## Calculated layer spacing and energy above the bulk of sheets that contain oxygen

This table contains 17 sheets that contain oxygen. Their layer spacing and energy above the bulk were computed with SevenNet-0+D3(BJ) in SevenNet.

| crystal | form | layer spacing (Å) | energy above the bulk (J/m²) |
|---|---|---|---|
| H3OF | 2 layers | 3.153 | 0.23 |
| LaBiI2O2 | 3 layers | 9.143 | 0.33 |
| LaYI2O2 | 2 layers | 8.785 | 0.36 |
| Bi2BrClO2 | 2 layers | 7.805 | 0.38 |
| MgSn3O4 | 2 layers | 4.635 | 0.40 |
| V2O5 | 2 layers | 4.448 | 0.41 |
| CaCdH4O4 | 3 layers | 4.677 | 0.42 |
| BiClO | 2 layers | 7.411 | 0.42 |
| PtO2 | 2 layers | 4.295 | 0.45 |
| Ge2CO2 | 3 layers | 6.062 | 0.50 |
| MgH2O2 | 2 layers | 4.714 | 0.51 |
| SbAsO4 | 2 layers | 5.472 | 0.53 |
| Mg4H2O5 | 2 layers | 11.990 | 0.58 |
| TeO2 | 2 layers | 5.949 | 0.61 |
| AsPO4 | 2 layers | 4.032 | 0.80 |
| AlHO2 | 3 layers | 5.951 | 1.19 |
| AlGaO3 | 3 layers | 6.784 | 1.22 |

Among the crystals listed, AlGaO3 has the highest energy above the bulk, at 1.22 J/m², and H3OF the lowest, at 0.23 J/m². The layer spacing shows no clear dependence on the energy above the bulk among these crystals.